### Computed bulk modulus and mean nearest-neighbour distance of crystals of space group Fm-3m

For 15 crystals of space group Fm-3m, we calculated the bulk modulus and mean nearest-neighbour distance with PBE, using CP2K. The results are collected in the table.

```
crystal,bulk modulus (GPa),mean nearest-neighbour distance (Å)
Cs2SnI6,7,3.2326
Mg7Ta,50,3.1297
K2ReI6,10,3.0542
Sr6SnPbO2,41,2.8315
Sr6BiAsN2,45,2.8155
ZrZn3,94,2.7800
Li3Ga,26,2.7712
Ca6SnPbO2,51,2.6477
Ca6Ge2SO,45,2.6453
K2ReCl6,13,2.6369
Ba2SnPbO6,103,2.3013
SrCaSn2O6,131,2.2216
ScPb2SbO6,139,2.2115
K2TaNbO6,181,2.1719
TiSnPb2O6,152,2.1692
```

With 3.2326 Å, the mean nearest-neighbour distance of Cs2SnI6 is the largest in this table. The mean nearest-neighbour distance of TiSnPb2O6, 2.1692 Å, is the smallest. In most cases, the crystals whose bulk modulus is higher are those whose mean nearest-neighbour distance is smaller. Not every pair fits. Take Mg7Ta (bulk modulus 50 GPa, mean nearest-neighbour distance 3.1297 Å) and K2ReCl6 (bulk modulus 13 GPa, mean nearest-neighbour distance 2.6369 Å): Mg7Ta has the higher bulk modulus, yet its mean nearest-neighbour distance is larger. ZrZn3 is another exception. Its bulk modulus of 94 GPa is higher than the value of 45 GPa for Ca6Ge2SO, yet its mean nearest-neighbour distance, 2.7800 Å, is larger than that of Ca6Ge2SO (2.6453 Å).